A table of density of states near the Fermi level and work function for films with (110) faces

I calculated the density of states near the Fermi level and work function of 15 films with (110) faces with LDA, using Quantum ESPRESSO, and the values are collected below. The geometries used here had been relaxed with PBE in advance.

```
crystal,crystal structure,film,DOS within 0.2 eV of the Fermi level (states/eV per atom),work function (eV)
Pt(110),fcc,7.0 Å,2.0,5.5
CoAuSi2(110),Pmc2_1,9.0 Å,0.4,5.1
NbAu(110),–,"9 Å, Au at the surface",0.9,5.0
TaAlRu2(110),P4/mmm,6.6 Å,0.8,5.0
TiVBC(110),–,"8 Å, Ti at the surface",0.3,4.9
In2Sb(110),–,"15 Å, Sb at the surface",0.6,4.9
TiTaRu2(110),–,"9 Å, Ru at the surface",0.7,4.9
Al2AgPd(110),Heusler,11.1 Å,0.3,4.8
IrMo(110),Pmma,10.6 Å,0.9,4.8
Nb(110),–,"9 Å, Nb at the surface",1.3,4.8
MgPtSb(110),half-Heusler,11.2 Å,0.4,4.6
Hf2Ta5B7(110),–,"11 Å, Hf at the surface",0.5,4.0
ScAg(110),CsCl type,9.7 Å,1.1,3.9
HfTi2(110),C2/m,8.8 Å,1.4,3.8
Y2ZnPt(110),P4/mmm,12.6 Å,0.7,3.7
```

I find no clear link between the density of states near the Fermi level and the work function in this set. The work function ranges from 3.7 eV for Y2ZnPt(110) to 5.5 eV for Pt(110).